GPAW 26.7.0 was used with MS2 to calculate the band gaps of the 11 crystals of space group I-42m tabulated below. Geometry relaxation was done separately with r2SCAN, and the resulting structures were used as they stood. Mean atomic mass depends only on the formula, so it is listed as given rather than computed.

| crystal | band gap (eV) | mean atomic mass (u) |
|---|---|---|
| Si7C | 0.81 | 26.08 |
| SrTiAl2O6 | 1.73 | 28.54 |
| Na2SrPbS4 | 2.13 | 58.63 |
| NaLaHf2O6 | 4.30 | 61.49 |
| ZnAg2SnS4 | 0.54 | 66.01 |
| Cu2AgPSe4 | 0.53 | 72.73 |
| Cu2HgSnSe4 | 0.00 | 95.28 |
| ZnCu2GeTe4 | 0.00 | 96.94 |
| AgAu2PSe4 | 0.00 | 106.08 |
| Ag2HgSnSe4 | 0.00 | 106.37 |
| Cu2HgGeTe4 | 0.00 | 113.84 |

There is a broad tendency for a larger band gap to go with a lower mean atomic mass. The trend does not hold for NaLaHf2O6 and Si7C. Although NaLaHf2O6 has the larger band gap of the two (4.30 eV versus 0.81 eV), its mean atomic mass of 61.49 u is higher than that of Si7C (26.08 u). Taking only the 3 crystals that contain mercury, the mean band gap comes to 0.00 eV. The other crystals give a mean of 1.25 eV.